Net spin moment per atom, work function and mean nearest-neighbour distance of films that contain silver from calculation

Calculations with VASP 6.6.1 at the PBE level yielded the net spin moment per atom, work function and mean nearest-neighbour distance reported below for 14 films that contain silver.

```
crystal          crystal structure                     film  net moment per atom (μB)  work function (eV)  mean nearest-neighbour distance (Å)
Li3Mn2Ag5(110)                   –  11 Å, Mn at the surface                      0.86               4.150                                 2.74
CoCuAg(010)                 P2_1/m                    5.4 Å                      0.59               4.265                                 2.45
Co2Ag(0001)                      –   7 Å, Co at the surface                      1.22               4.804                                 2.72
Ag3Ir2(001)                      –  10 Å, Ir at the surface                      0.49               5.596                                 2.86
LiFe2AgAs2(100)                  –   8 Å, Ag at the surface                      0.51               4.664                                 2.44
NiCuAg(010)                      –   7 Å, Ag at the surface                      0.04               4.619                                 2.49
Ti5Al9Ag6(100)                   –  10 Å, Ag at the surface                      0.10               4.095                                 2.73
Fe2Ag3(001)                      –  10 Å, Fe at the surface                      1.24               4.115                                 2.77
NiAg2Pd(110)                  Pmmm                    9.1 Å                      0.14               4.735                                 2.64
Fe4Ag(111)                       –   8 Å, Ag at the surface                      2.03               4.160                                 2.45
Co3Ag(100)                  I4/mmm                    3.7 Å                      1.29               4.455                                 2.45
PrAg2Si2(100)               I4/mmm                    4.2 Å                      0.46               3.773                                 2.57
CeCuAgGe2(100)               I-4m2                    4.2 Å                      0.17               3.837                                 2.60
CoAg(11-20)                WC type                    9.5 Å                      0.89               4.224                                 2.49
```

No systematic connection between the mean nearest-neighbour distance and the net spin moment per atom is apparent in these data.